**Distance to the site's neighbours, maximum atomic spin moment and change in volume per atom in a set of arsenic-doped crystals that contain oxygen**

The following table gives the distance to the site's neighbours, maximum atomic spin moment and change in volume per atom for 10 arsenic-doped crystals that contain oxygen. The values are results of r2SCAN calculations run in the unnamed code.

| crystal | crystal structure | defect | mean distance to neighbours (Å) | max. spin moment of an atom (μB) | change in volume (%) |
|---|---|---|---|---|---|
| Sc2O3 | R-3c | As-doped, cell of 40 atoms | 2.4836 | 0.32 | 3.933 |
| GaInO3 | P6_3/mmc | As-doped, cell of 30 atoms | 2.4712 | 0.32 | 6.076 |
| In2O3 | R-3c | As-doped, cell of 40 atoms | 2.4994 | 0.38 | 3.907 |
| Ba2ZrO4 | I4/mmm | As-doped, cell of 35 atoms | 2.5832 | 0.46 | 5.788 |
| SnO2 | P4_2/mnm | As-doped, cell of 24 atoms | 2.4433 | 0.45 | 6.985 |
| Li2O | antifluorite | As-doped, cell of 48 atoms | 2.3147 | 0.35 | 7.443 |
| ThSeO | P4/nmm | As-doped, cell of 24 atoms | 3.2604 | 0.44 | 0.444 |
| Ta2O5 | Cmmm | As-doped, cell of 28 atoms | 2.4489 | 0.38 | 5.276 |
| BiSeO | I4/mmm | As-doped, cell of 30 atoms | 2.3190 | 0.19 | 0.158 |
| BiFeO3 | R3c | As-doped, cell of 40 atoms | 2.1795 | 3.91 | 3.410 |

The crystals As-doped BiFeO3 and As-doped BiSeO mark the two ends of the range in maximum atomic spin moment, with 3.91 μB and 0.19 μB, respectively. The maximum atomic spin moment and the distance to the site's neighbours do not appear to be related in any systematic way for these crystals.